### Calculated minimum direct gaps of crystals of space group Fm-3m

Consider the following 8 crystals of space group Fm-3m. Their minimum direct gaps were calculated using Elk at the PBEsol level, and the results are given in the table. It should be borne in mind that the atomic positions and cell shapes come from a prior relaxation with PBE. We should add that the mean atomic mass comes from the formula of each crystal rather than from the calculations.

| crystal | mean atomic mass (u) | minimum direct gap (eV) |
|---|---|---|
| ZrTiPb2O6 | 64.9 | 2.43 |
| HfTiPb2O6 | 73.7 | 2.46 |
| Cs2PbCl6 | 76.2 | 1.35 |
| Cs3Sb | 130.1 | 0.90 |
| Rb2SiF6 | 34.8 | 6.91 |
| Cs2AgAsCl6 | 66.1 | 2.24 |
| Li3Sb | 35.6 | 2.26 |
| Tl2SiF6 | 61.2 | 4.91 |

No crystal in the table exceeds the minimum direct gap of Rb2SiF6, which is 6.91 eV, and none falls below that of Cs3Sb, which is 0.90 eV. As a general tendency, where the minimum direct gap is larger, the mean atomic mass is lower. This does not hold for every pair. Although the minimum direct gap of HfTiPb2O6 (2.46 eV) is larger than that of Li3Sb (2.26 eV), the mean atomic mass of HfTiPb2O6 is higher: 73.7 u against 35.6 u. Calculations of this sort leave open whether all of these crystals can be made. Some of them exist only on paper.